For 10 point defects in crystals that contain phosphorus, the maximum shift of a host atom and maximum gap near the Fermi level were calculated with PBEsol. The calculations were run in VASP, and the results are collected in the table below.

```
crystal     crystal structure                                                      defect  max. shift of a host atom (Å)  max. gap near the Fermi level (eV)
MgTi2P2O10             P2_1/c                           Ti interstitial, cell of 31 atoms                            0.3                                 2.5
AlGa2InP4               P-4m2                         Al-on-In antisite, cell of 32 atoms                            0.1                                 1.4
Al5InP6                  C222                           Cu interstitial, cell of 25 atoms                            0.1                                 1.3
Al3Ga2InP6                 Cm                  Ga vacancy (site 1 of 2), cell of 23 atoms                            0.9                                 0.9
Ga2AsP                    R3m         Ga vacancy (next to 1 As and 3 P), cell of 31 atoms                            0.4                                 0.9
Ga4SbAsP2                 I-4            Sb-on-P antisite (site 2 of 2), cell of 32 atoms                            0.2                                 0.7
GaIn2P3                  Imm2  Ga-on-P antisite (next to 2 Ga and 2 In), cell of 30 atoms                            0.1                                 0.5
In3AsP2                 I-4m2                  In vacancy (next to 4 P), cell of 29 atoms                            0.2                                 0.3
AlIn4AsP4                 R3m            P-on-In antisite (site 4 of 4), cell of 30 atoms                            0.2                                 0.3
Al4SbAs2P                 I-4                  As vacancy (site 1 of 2), cell of 31 atoms                            0.8                                 0.2
```

The maximum gap near the Fermi level ranges from 0.2 eV for the As vacancy in Al4SbAs2P to 2.5 eV for the Ti interstitial in MgTi2P2O10. The maximum gap near the Fermi level does not follow the maximum shift of a host atom in any evident way. Averaged over the 5 crystals that contain arsenic, the maximum gap near the Fermi level is 0.5 eV. The remaining crystals average 1.3 eV.